# Density and formation energy across crystals of four elements

The table below lists the density and formation energy of 6 crystals of four elements, calculated with PBE in VASP. Keep in mind that these calculations say nothing about whether each crystal can be made. Some are known only from calculations.

```
crystal     structure  density (g/cm³)  formation energy (eV/atom)
Al3Ni3CuPt       P4mm              8.5                       -0.58
Y2In3BAs6          Cm              5.1                       -0.32
BaSnTeO2       P4/mmm              6.0                       -1.09
Zr2Ge2SO         P4mm              6.4                       -1.25
Sb4TeSeO4        C2/m              6.7                       -0.83
Li3PSeS3         Amm2              2.3                       -0.89
```

Of all the crystals listed, Y2In3BAs6 comes out with the highest formation energy (-0.32 eV/atom), while Zr2Ge2SO has the lowest (-1.25 eV/atom). Sorting the crystals by density does not bring any clear order into the formation energy. Averaged over the 3 crystals that contain oxygen, the formation energy is -1.06 eV/atom. For the rest it is -0.60 eV/atom.